The table holds calculated mean nearest-neighbour distances of 13 crystals of space group Cm. Method: r2SCAN. Program: VASP. No calculation is needed for the mean atomic mass. The formula gives it.

| crystal | mean atomic mass (u) | mean nearest-neighbour distance (Å) |
|---|---|---|
| SnPb2Te2Se | 145 | 3.04 |
| Hg4TeSe2S | 140 | 2.65 |
| Hg4TeSeS2 | 134 | 2.62 |
| Ag2HgSnSe2S2 | 95 | 2.51 |
| ZnCd3S4 | 66 | 2.44 |
| HfTiN2 | 64 | 2.16 |
| GaIn3N4 | 59 | 2.04 |
| AlBiO3 | 57 | 1.91 |
| SiGe4C | 55 | 2.17 |
| AlIn3N4 | 53 | 2.02 |
| ZrHfTi2N4 | 53 | 2.15 |
| Si2Ge5C3 | 46 | 2.03 |
| Al2PN | 25 | 2.02 |

The mean nearest-neighbour distance is largest for SnPb2Te2Se (3.04 Å) and smallest for AlBiO3 (1.91 Å). Sorted by mean atomic mass, the crystals show a mostly rising mean nearest-neighbour distance. A crystal with a higher mean atomic mass usually has a larger mean nearest-neighbour distance. AlBiO3 and Si2Ge5C3 break the trend. The mean atomic mass is higher for AlBiO3 (57 u) than for Si2Ge5C3 (46 u). The mean nearest-neighbour distance is smaller for AlBiO3 (1.91 Å) than for Si2Ge5C3 (2.03 Å). A further exception follows. GaIn3N4 has a higher mean atomic mass than SiGe4C (59 u against 55 u). Its mean nearest-neighbour distance is smaller (2.04 Å against 2.17 Å).